What follows is a table of 12 films with (110) faces. For each, the minimum direct gap, electron affinity and ionisation energy come from calculations with PW91, carried out in SIESTA. Before these calculations, each structure was relaxed with another method, PBE.

```
crystal        crystal structure                     film  minimum direct gap (eV)  electron affinity (eV)  ionisation energy (eV)
Lu2Si2O7(110)               C2/m                   10.6 Å                      4.2                   2.354                    6.55
NbBO4(110)              I4_1/amd                    4.4 Å                      2.5                   5.412                    7.79
GaP(110)                       –   12 Å, P at the surface                      1.8                   3.978                    5.18
AlP(110)             zinc blende                   11.7 Å                      1.7                   4.339                    5.61
Ga3AsP2(110)                   –  12 Å, As at the surface                      1.7                   3.844                    4.97
SiGe(110)            zinc blende          6.0 Å, H-capped                      1.6                   3.126                    4.76
Ge(110)                     Ia-3          5.0 Å, H-capped                      1.5                   3.488                    4.88
CsKTe3(110)               Cmc2_1                    6.9 Å                      1.1                   3.074                    4.17
InAs(110)            zinc blende                    6.5 Å                      0.9                   4.280                    4.87
Ga3SbP2(110)                   –  12 Å, Sb at the surface                      0.7                   3.696                    4.00
GaSb(110)            zinc blende                   11.0 Å                      0.7                   3.919                    4.42
InBi(110)            zinc blende                    9.7 Å                      0.2                   3.787                    4.02
```

As a rule of thumb, the minimum direct gap follows the ionisation energy here. A crystal whose ionisation energy is higher mostly has a minimum direct gap that is larger. Compare NbBO4(110) and Lu2Si2O7(110): the ionisation energy is higher for NbBO4(110) (7.79 eV, against 6.55 eV), while the minimum direct gap is smaller (2.5 eV, against 4.2 eV).